# Table of density and elastic constant C33 for crystals that contain chromium

We calculated the density and elastic constant C33 of 15 crystals that contain chromium with PET-OMat-S, using UPET 0.3.1. The results are listed below.

\begin{tabular}{lrrr}
\hline
crystal & structure & density (g/cm³) & C33 (GPa) \\
\hline
CrFeB4 & P-6m2 & 5.32 & 790 \\
Ti4CrN3 & P6\_3/mmc & 5.32 & 416 \\
CrCuAsBr & R3m & 5.43 & 85 \\
CrAgSe2 & R-3m & 6.54 & 84 \\
Cr4MoN5 & P-6m2 & 7.28 & 857 \\
NbCrN2 & P-6m2 & 7.38 & 671 \\
CrAuS2 & P-3m1 & 7.45 & 118 \\
CrFeGe & P6\_3/mmc & 7.63 & 265 \\
Cr2Mo2CN3 & P3m1 & 7.84 & 737 \\
TaCr5N6 & P-6m2 & 8.44 & 858 \\
Cr3Mo3Sn2 & R32 & 9.22 & 255 \\
Ta3V2CrC6 & P-6 & 9.77 & 574 \\
Cr4W3MoN8 & P-3m1 & 10.76 & 680 \\
Cr2W2PN3 & P3m1 & 11.02 & 581 \\
TaCr2WN2 & P4mm & 12.49 & 514 \\
\hline
\end{tabular}

Similar elastic constants C33 do not guarantee similar densities: NbCrN2 has 671 GPa and 7.38 g/cm³, Cr4W3MoN8 has 680 GPa and 10.76 g/cm³. Sorting the rows by elastic constant C33 leaves the density without any recognisable pattern. Averaged over the 3 crystals that contain tungsten, the density is 11.42 g/cm³. For the rest it is 7.30 g/cm³.